## Table of band gaps, crystals that contain oxygen

For 13 crystals that contain oxygen, the band gaps were calculated in SIESTA with PBEsol+D3. The results are tabulated here. Structures: relaxed with PBEsol before these calculations. The column of mean atomic mass comes from the chemical formula alone.

```
crystal             band gap (eV)  mean atomic mass (u)
Lu2Si2O7 (C2/m)              4.65                  47.1
La2AlGaO6 (P4/mmm)           3.35                  47.1
Cd2As2O7 (C2/m)              1.58                  44.2
Sn2CO6 (C222)                1.63                  38.4
Si2GeSnO8 (P3)               2.86                  31.3
SiGe3O8 (P1)                 3.92                  31.2
MgZnO2 (R-3m)                2.65                  30.4
Si3SnO8 (Pmmm)               2.88                  27.6
Si3GeO8 (P1)                 5.00                  23.7
Al2O3 (R-3c)                 6.01                  20.4
SiO2 (Ima2)                  6.81                  20.0
SiO2 (P1)                    6.10                  20.0
SiO2 (P3_221)                5.74                  20.0
```

In most cases, the band gap is smaller where the mean atomic mass is higher. Lu2Si2O7 runs against this: its mean atomic mass is higher than that of MgZnO2 (47.1 u against 30.4 u), yet its band gap is larger (4.65 eV against 2.65 eV).

La2AlGaO6 and Sn2CO6 also go against the tendency. The mean atomic mass of La2AlGaO6 is higher (47.1 u vs. 38.4 u), but its band gap (3.35 eV) is larger than that of Sn2CO6 (1.63 eV). The 3 crystals that contain tin have a mean band gap of 2.46 eV, the others one of 4.58 eV.